This table covers 12 crystals of four elements. The columns give densities of states near the Fermi level, calculated with LDA+U in GPAW. These calculations start from structures relaxed with another method, PBEsol. The column for mean atomic mass is not a result of the calculations. It is taken from the formula.

```
crystal	structure	mean atomic mass (u)	DOS within 0.2 eV of the Fermi level (states/eV per atom)
ZnHgSeO	P3m1	90	0.32
FeRuBi2O6	P4/mmm	67	0.38
TiFeBi2O6	C2/m	62	0.32
AlFeBi2O6	C2/m	60	0.05
In2CdSnO6	P-6m2	56	0.10
In2CuSnO6	P-6m2	51	0.13
La2TiNiO6	P4/mmm	48	0.05
BaTiCuO4	I4mm	45	0.09
Sc2PdSO3	P-6m2	39	0.48
SrCaCo2O5	Pmmm	36	0.13
Sc2CuSO3	P-6m2	33	0.27
VMnB2O6	R-3	22	0.33
```

No clear link between the mean atomic mass and the density of states near the Fermi level appears here.